**Numerical experiment: minimum direct gaps of crystals of space group Cmcm**

PBEsol calculations in CP2K supplied the minimum direct gaps of the 7 crystals of space group Cmcm in the following table. No relaxation was performed at this stage. The structures had already been relaxed with r2SCAN. The column of mean atomic mass derives from the formula alone, not from the calculations.

| crystal | mean atomic mass (u) | minimum direct gap (eV) |
|---|---|---|
| TlPbI3 | 158.46 | 1.949 |
| Hf3N2O3 | 76.44 | 3.478 |
| CaTeO4 | 38.61 | 2.809 |
| SrMgO2 | 35.98 | 3.459 |
| CdSO4 | 34.74 | 3.515 |
| CaSeO4 | 30.51 | 4.256 |
| CaSO4 | 22.69 | 6.506 |

Sorting the table by mean atomic mass shows the minimum direct gap decreasing for the most part. The tendency fails for Hf3N2O3 relative to CaTeO4: the mean atomic mass is higher for Hf3N2O3 (76.44 u, as against 38.61 u), whereas the minimum direct gap is larger (3.478 eV, as against 2.809 eV).